### Elastic constant C44, minimum optical phonon frequency, elastic constant C13 and band gap for crystals of space group P-3m1

11 crystals of space group P-3m1, each with its elastic constant C44, minimum optical phonon frequency, elastic constant C13 and band gap. The numbers come from my PBEsol calculations in GPAW.

```
crystal	C44 (GPa)	min. optical phonon at Γ (cm⁻¹)	C13 (GPa)	band gap (eV)
RbAgCl2	7	54.69	24.21	2.4
Cs2NaI3	9	34.07	10.16	3.6
Cs2NaF3	17	44.47	20.91	5.5
K2BaS2	17	82.97	21.04	2.7
BaNa2S2	25	104.34	25.35	2.9
Zn3TeSe2	38	36.54	50.31	0.0
Sr3SeO2	51	79.48	43.87	1.5
Ca3SeO2	62	117.41	48.77	1.2
LaLuO3	73	59.51	96.69	4.0
TiAlWC	150	87.86	133.10	0.0
TaNb2C3	264	125.79	204.68	0.0
```

A higher elastic constant C13 tends to go with a higher elastic constant C44, though not in every case. Compare RbAgCl2 and Cs2NaF3. The elastic constant C13 of RbAgCl2 is higher (24.21 GPa against 20.91 GPa), but its elastic constant C44, 7 GPa, is lower than that of Cs2NaF3, 17 GPa. TaNb2C3 has the highest elastic constant C44 in the table, 264 GPa. RbAgCl2 has the lowest, 7 GPa.